Calculated Young's modulus and formation energy for crystals of space group Amm2

UPET 0.3.1 was used to calculate Young's modulus and formation energy at the PET-OMAD-S level for 12 crystals of space group Amm2, and the table reports the values obtained.

| crystal | Young's modulus (GPa) | formation energy (eV/atom) |
|---|---|---|
| Zn3Ag5 | 80 | -0.06 |
| ZrHfTi2N2 | 300 | -1.44 |
| Ta3W3B2P2 | 291 | -0.49 |
| La2CdPb | 49 | -0.44 |
| TiTaNbN3 | 466 | -1.47 |
| KNaY4Cu2S8 | 77 | -1.70 |
| ZrTi2NbSi8 | 230 | -0.66 |
| Cs2HgGeCl6 | 28 | -1.32 |
| Al2In2BiAs3 | 60 | -0.17 |
| Al4P3N | 124 | -0.59 |
| La2SiGe | 60 | -0.82 |
| Nb6B3C | 375 | -0.61 |

Of all entries, Zn3Ag5 has the highest formation energy, -0.06 eV/atom, and KNaY4Cu2S8 the lowest, -1.70 eV/atom. From these data, no systematic connection between formation energy and Young's modulus can be stated. Averaged over the 3 crystals that contain titanium, the formation energy is -1.19 eV/atom. Averaged over the rest, it is -0.69 eV/atom.